**Electron affinity, ionisation energy and minimum direct gap for a set of films with (010) faces**

Below are 11 films with (010) faces. Their electron affinity, ionisation energy and minimum direct gap were calculated using PBEsol as implemented in GPAW 26.7.0.

```
crystal           crystal structure                     film  electron affinity (eV)  ionisation energy (eV)  minimum direct gap (eV)
Al2In2BAs5(010)                  Cm                    6.0 Å                   4.842                     5.1                      0.5
SrSO3(010)                   P2_1/m                    7.9 Å                   1.767                     5.7                      4.0
KY2AgO4(010)                   C2/m                    3.4 Å                   1.681                     3.8                      2.2
Bi2Sb2Te5Se(010)                 Cm                    6.4 Å                   4.440                     4.6                      0.2
Al2BAs3(010)                      –  11 Å, As at the surface                   3.971                     4.5                      0.8
AlInAsP(010)                     Cc                   12.2 Å                   4.169                     5.3                      1.5
MgSnO2(010)                  P2_1/m                    7.1 Å                   2.903                     4.6                      1.7
PbF2(010)                      Pnma                    9.6 Å                   1.963                     6.1                      4.2
Cd3HgTe4(010)                    Cm                    9.2 Å                   3.929                     5.3                      1.4
Bi2O3(010)                   P2_1/c                    4.0 Å                   2.269                     5.4                      3.1
TiO2(010)                      Pnma                    7.5 Å                   4.397                     7.7                      3.4
```

The ionisation energy ranges from 3.8 eV for KY2AgO4(010) to 7.7 eV for TiO2(010). In most cases a crystal with a higher ionisation energy also has a larger minimum direct gap. Not every pair fits. Al2In2BAs5(010) has an ionisation energy of 5.1 eV and KY2AgO4(010) one of 3.8 eV, yet the minimum direct gap of Al2In2BAs5(010) (0.5 eV) is smaller than that of KY2AgO4(010) (2.2 eV).